# Band gaps across crystals of space group P-42m

We calculated the band gaps of 7 crystals of space group P-42m with PBEsol+D3(BJ), using GPAW 26.7.0, and collected the results in the table below. All structures had been relaxed with r2SCAN before these calculations. The mean atomic mass is set by the formula alone, not by the calculations.

| crystal | mean atomic mass (u) | band gap (eV) |
|---|---|---|
| Hg4Te2SeS | 146.1 | 0.0 |
| Na2HgI4 | 107.7 | 2.0 |
| Cd4Te2SeS | 102.0 | 0.4 |
| Zn4Te2SeS | 78.5 | 0.9 |
| AlGaIn2As4 | 78.3 | 0.2 |
| Mg4Te2SeS | 57.9 | 1.7 |
| Al4SbAs2P | 51.3 | 0.5 |

Sorting by band gap leaves the mean atomic mass scattered without a visible pattern. Along Zn4Te2SeS 0.9 eV, Cd4Te2SeS 0.4 eV, Hg4Te2SeS 0.0 eV, where only one element changes down its group, the band gap drops step by step.